The table below lists the elastic constant C33, elastic constant C11 and volume per atom of 13 crystals that contain tellurium, calculated with MACE-MPA-0 in MACE.

```
crystal	C33 (GPa)	C11 (GPa)	volume per atom (Å³)
CdTe (wurtzite)	60	49.8	36.856
Ga2FeTe4 (P-42m)	46	49.9	31.241
Mg2AlCuTe4 (I-42m)	59	54.6	31.297
DyTlTeSe (R3m)	56	60.8	32.541
LiInTeSe (P3m1)	50	62.7	24.689
Mg2Zn2Te3Se (R3m)	79	66.2	30.649
Bi2SbTe2S (P-3m1)	49	74.6	30.111
Ge2TeSe (R3m)	28	75.2	25.831
Zn6Te5S (P31m)	94	77.3	28.058
Zn5Te4S (R3m)	92	77.5	27.970
Zn2TeSe (R3m)	89	84.7	26.690
Zn6TeSe2S3 (P3m1)	113	95.4	22.825
PdPt3Te8 (R-3)	105	100.3	25.156
```

Of the crystals in the table, Zn6TeSe2S3 has the highest elastic constant C33 (113 GPa) and Ge2TeSe the lowest elastic constant C33 (28 GPa). If the crystals are compared in pairs, the one with the higher elastic constant C11 usually also has the higher elastic constant C33. Ge2TeSe and CdTe go against this tendency. The elastic constant C11 is higher for Ge2TeSe (75.2 GPa) than for CdTe (49.8 GPa), whereas the elastic constant C33 of Ge2TeSe, 28 GPa, is lower than that of CdTe, 60 GPa. For the 5 crystals that contain zinc, the mean elastic constant C33 comes to 93 GPa. For all other crystals it is 57 GPa.